This table covers 9 sheets that contain sulfur. Its columns show the effective hole mass and mean nearest-neighbour distance. Each value is the result of a calculation with PBE+D3(BJ), done in GPAW 26.7.0.

| crystal | form | hole mass (mₑ) | mean nearest-neighbour distance (Å) |
|---|---|---|---|
| Ta2BiPS4O4 | 2 layers | 3.14 | 2.066 |
| Ga4SeS3 | 3 layers | 3.11 | 2.376 |
| AlInS3 | single layer | 0.51 | 2.399 |
| WMoSeS3 | single layer | 0.53 | 2.423 |
| W3MoSe2S6 | single layer | 0.49 | 2.426 |
| InS | 3 layers | 3.52 | 2.529 |
| HfS2 | 2 layers | 0.26 | 2.544 |
| Zr3Se2S4 | single layer | 0.22 | 2.585 |
| ZrSnSe3S | 2 layers | 0.30 | 2.633 |

Crystals with a larger effective hole mass mostly have a smaller mean nearest-neighbour distance. The rule is not strict, though. Not every crystal fits. InS has a larger effective hole mass than AlInS3, 3.52 mₑ against 0.51 mₑ. Yet its mean nearest-neighbour distance is larger, 2.529 Å against 2.399 Å. ZrSnSe3S has the largest mean nearest-neighbour distance in the table, at 2.633 Å. Ta2BiPS4O4 has the smallest, at 2.066 Å.